The Poisson's ratio, lattice parameter a and product of resistivity and mean free path of crystals with the fcc structure compared

In the table that follows, each of 8 crystals with the fcc structure is listed with its Poisson's ratio, lattice parameter a and product of resistivity and mean free path, as calculated in VASP with PBE.

| crystal | Poisson's ratio | a (Å) | resistivity × mean free path (×10⁻¹⁶ Ω m²) |
|---|---|---|---|
| Ir | 0.24 | 3.87 | 3.738 |
| Ru | 0.24 | 3.81 | 3.551 |
| Rh | 0.25 | 3.83 | 3.275 |
| Re | 0.29 | 3.91 | 4.563 |
| Tc | 0.30 | 3.87 | 3.512 |
| Li | 0.32 | 4.32 | 9.393 |
| Pd | 0.38 | 3.94 | 4.324 |
| Pt | 0.40 | 3.97 | 3.600 |

The lattice parameter a and the Poisson's ratio tend to rise together: where the lattice parameter a is larger, the Poisson's ratio is usually higher too. A case that runs against it is Ir, whose lattice parameter a of 3.87 Å exceeds the 3.83 Å of Rh, while its Poisson's ratio of 0.24 is lower than the value for Rh, 0.25.